Band gap and effective hole mass across crystals of two elements

The table below lists the band gap and effective hole mass of 7 crystals of two elements, calculated with mBJ in VASP. The geometries entering these calculations come from a prior relaxation with r2SCAN.

<table>
<tr><th>crystal</th><th>structure</th><th>band gap (eV)</th><th>hole mass (mₑ)</th></tr>
<tr><td>Ta2O5</td><td>Pmm2</td><td>3.428</td><td>2.12</td></tr>
<tr><td>TiO2</td><td>I4_1/amd</td><td>3.174</td><td>1.91</td></tr>
<tr><td>ZnS</td><td>P6_3mc</td><td>3.799</td><td>0.60</td></tr>
<tr><td>CdS</td><td>P6_3mc</td><td>2.649</td><td>0.59</td></tr>
<tr><td>Si11Sn</td><td>C2</td><td>1.130</td><td>0.25</td></tr>
<tr><td>HgS</td><td>P6_3mc</td><td>0.661</td><td>0.23</td></tr>
<tr><td>InAs</td><td>zinc blende</td><td>0.550</td><td>0.10</td></tr>
</table>

Of the crystals in the table, ZnS has the largest band gap, 3.799 eV, and InAs the smallest, 0.550 eV. In most cases, a crystal with a larger effective hole mass also has a larger band gap, though this should be read as a tendency rather than a strict rule. The tendency does not hold for Ta2O5 and ZnS. With a larger effective hole mass (2.12 mₑ against 0.60 mₑ), Ta2O5 still has a smaller band gap (3.428 eV against 3.799 eV). In the series ZnS 3.799 eV, CdS 2.649 eV, HgS 0.661 eV, only one element changes, moving down a group of the periodic table, and the band gap falls at every step.